For 12 crystals that contain silver, we calculate the formation energy and density of states near the Fermi level with PBEsol, running the calculations in VASP, and collect the results in the table below.

<table>
<tr><th>crystal</th><th>structure</th><th>formation energy (eV/atom)</th><th>DOS within 0.2 eV of the Fermi level (states/eV per atom)</th></tr>
<tr><td>Ca4Li2CdAg</td><td>R-3m</td><td>-0.168</td><td>0.92</td></tr>
<tr><td>Co2Cu3AgSn2</td><td>R3m</td><td>0.155</td><td>0.59</td></tr>
<tr><td>Co2CuAg</td><td>R3m</td><td>0.215</td><td>0.59</td></tr>
<tr><td>Ag3AuPb3Sb</td><td>Pmm2</td><td>0.085</td><td>0.36</td></tr>
<tr><td>Cu2AgPt</td><td>R3m</td><td>-0.005</td><td>0.34</td></tr>
<tr><td>AlCuAgPt</td><td>F-43m</td><td>-0.316</td><td>0.31</td></tr>
<tr><td>AgSnAs</td><td>P4_2/mmc</td><td>0.234</td><td>0.31</td></tr>
<tr><td>Ag5Hg4</td><td>I4/mmm</td><td>0.008</td><td>0.28</td></tr>
<tr><td>InAg2</td><td>P6_3/mmc</td><td>-0.027</td><td>0.23</td></tr>
<tr><td>NaAg2Sb</td><td>Heusler</td><td>-0.100</td><td>0.14</td></tr>
<tr><td>NaAgB2C2</td><td>P-3m1</td><td>0.191</td><td>0.10</td></tr>
<tr><td>GaAgTeSe</td><td>Fmmm</td><td>-0.157</td><td>0.06</td></tr>
</table>

In these crystals, the density of states near the Fermi level does not follow the formation energy in any clear way. The highest density of states near the Fermi level belongs to Ca4Li2CdAg (0.92 states/eV per atom) and the lowest to GaAgTeSe (0.06 states/eV per atom).